We calculate the density, band gap and volume per atom of 8 crystals of space group C2/m that contain chlorine with rev-vdW-DF2 in VASP, and the following table reports the results.

```
crystal    density (g/cm³)  band gap (eV)  volume per atom (Å³)
ZnCl2                3.552          4.023                  21.2
CdSnCl4              3.804          2.797                  27.1
MnCdCl4              3.608          1.781                  23.7
MnH4S2Cl2            2.182          1.303                  16.4
CuCl2                3.472          0.000                  21.4
HfCl3                4.995          0.000                  23.7
SiSeCl2              3.193          0.000                  23.1
CdFeCl4              3.760          0.000                  22.8
```

For the volume per atom, CdSnCl4 marks the upper end of the table at 27.1 Å³, and MnH4S2Cl2 marks the lower end at 16.4 Å³. A higher density tends to go with a larger volume per atom in this table.

One exception concerns ZnCl2 and SiSeCl2: ZnCl2 has the higher density, 3.552 g/cm³ compared with 3.193 g/cm³, but its volume per atom, 21.2 Å³, is smaller than the 23.1 Å³ of SiSeCl2. The density depends only on the mean atomic mass and the volume per atom, as their quotient. Expressed in u and Å³, this quotient becomes a density in g/cm³ after multiplication by 1.6605.